The calculations cover 6 crystals of space group Cmcm that contain phosphorus. They were run with PBE in Quantum ESPRESSO 7.5. The table collects the resulting volume per atom and band gap.

\begin{tabular}{lrr}
\hline
crystal & volume per atom (Å³) & band gap (eV) \\
\hline
Ba4BiP & 41.182 & 0.000 \\
K4P3 & 30.951 & 0.000 \\
Na2AuP & 22.227 & 0.348 \\
K2AgP & 29.018 & 1.214 \\
K2LiP & 28.765 & 0.919 \\
Au2PbP2 & 21.642 & 0.000 \\
\hline
\end{tabular}

The volume per atom and the band gap show no clear relation in this table. The mean band gap is 0.711 eV for the 3 crystals that contain potassium. It is 0.116 eV for the others.